This table holds calculated distance to the site's neighbours and maximum gap near the Fermi level of 13 point defects in crystals that contain germanium. Method: r2SCAN, program: VASP 6.6.1.

| crystal | crystal structure | defect | mean distance to neighbours (Å) | max. gap near the Fermi level (eV) |
|---|---|---|---|---|
| Ge3Sn3N8 | R-3m | Al-doped, cell of 28 atoms | 2.042 | 1.13 |
| GeBi2O5 | Cmc2_1 | Sb-doped, cell of 32 atoms | 1.983 | 1.33 |
| Si2GeN4 | spinel | O-doped, cell of 28 atoms | 1.928 | 2.61 |
| Mg4Si2GeSnN8 | P1 | Sb-doped, cell of 32 atoms | 2.085 | 2.05 |
| ZnGeO3 | R3c | Al-doped, cell of 40 atoms | 1.901 | 2.15 |
| GeSnSe2S2 | – | 25% Ga, sheet | 2.562 | 0.74 |
| Mg2SiGeN4 | P2_1 | Bi-doped, cell of 32 atoms | 2.451 | 1.18 |
| GeAs | – | 16.7% Al, sheet | 2.514 | 1.54 |
| CsGeI3 | R3m | 4.76% S | 2.298 | 0.99 |
| Ru4Si3Ge | R3 | Al-doped, cell of 32 atoms | 2.722 | 0.24 |
| Si7Ge | P-42m | Ga-doped, +2.4% biaxial strain in the (001) plane, cell of 32 atoms | 2.421 | 0.30 |
| GeC | P3m1 | N-doped, cell of 30 atoms | 2.013 | 2.02 |
| SiGe3O8 | P2/m | 6.25% Cl | 2.332 | 2.03 |

The largest distance to the site's neighbours belongs to Al-doped Ru4Si3Ge (2.722 Å), the smallest to Al-doped ZnGeO3 (1.901 Å). Crystals with a larger maximum gap near the Fermi level mostly have a smaller distance to the site's neighbours. The trend fails for GeAs with 16.7% Al against CsGeI3 with 4.76% S. Maximum gap near the Fermi level: 1.54 eV and 0.99 eV. Distance to the site's neighbours: 2.514 Å and 2.298 Å. So GeAs with 16.7% Al has the larger maximum gap near the Fermi level, yet its distance to the site's neighbours is larger.